## Calculated volume per atom and minimum direct gap of crystals of space group P3m1 that contain carbon

Listed: volume per atom and minimum direct gap of 9 crystals of space group P3m1 that contain carbon, computed with r2SCAN+rVV10 in the unnamed code. The mean atomic mass column is fixed by composition and is not a result of the calculations.

\begin{tabular}{lrrr}
\hline
crystal & mean atomic mass (u) & volume per atom (Å³) & minimum direct gap (eV) \\
\hline
TiSi5C6 & 21.70 & 10.742 & 1.730 \\
Si5GeC6 & 23.76 & 10.556 & 3.499 \\
HfSi5C6 & 32.58 & 11.160 & 1.568 \\
SiC2 & 17.37 & 8.866 & 3.206 \\
SiPbC2 & 64.83 & 13.969 & 0.876 \\
ScInCS & 50.96 & 20.504 & 1.260 \\
Si3PbC4 & 42.44 & 12.055 & 1.270 \\
Si3CO8 & 18.69 & 14.967 & 5.698 \\
SnC & 65.36 & 15.951 & 1.062 \\
\hline
\end{tabular}

The volume per atom ranges from 8.866 Å³ for SiC2 to 20.504 Å³ for ScInCS. Where the volume per atom is larger, the mean atomic mass is usually higher as well. Compare Si3CO8 (volume per atom 14.967 Å³, mean atomic mass 18.69 u) with HfSi5C6 (volume per atom 11.160 Å³, mean atomic mass 32.58 u). Si3CO8 has the larger volume per atom, yet the lower mean atomic mass.